## A computational survey of birefringence, volume per atom and elastic constant C12 in crystals that contain bromine

The table below summarises the birefringence, volume per atom and elastic constant C12 of 9 crystals that contain bromine. All values were obtained from PBEsol calculations performed in VASP.

```
crystal             birefringence, extraordinary less ordinary index  volume per atom (Å³)  C12 (GPa)
LiBr (rock salt)                                              0.0000                  19.8      17.00
Cs3RbBr4 (Im-3m)                                              0.0000                  37.4       7.96
RbZnBr3 (P6_3/mmc)                                            0.0606                  29.5      11.38
Rb3BrCl2 (P-3m1)                                             -0.0013                  36.6       8.83
Cs2TeBr6 (Fm-3m)                                              0.0000                  35.7       8.31
CsZnBr3 (P6_3/mmc)                                            0.0677                  30.8       9.79
Sr2H2BrCl (P4mm)                                              0.0051                  19.9      22.71
Li2CuBr3 (P-3m1)                                             -0.0848                  19.3      28.83
LiBr (zinc blende)                                            0.0000                  24.5      18.78
```

Of the crystals considered, CsZnBr3 has the highest birefringence, at 0.0677, whereas Li2CuBr3 has the lowest, at -0.0848. Comparison of the birefringence with the volume per atom reveals no consistent trend across these crystals. Averaged over the 3 crystals that contain lithium, the birefringence is -0.0283. For the other crystals the mean is 0.0220.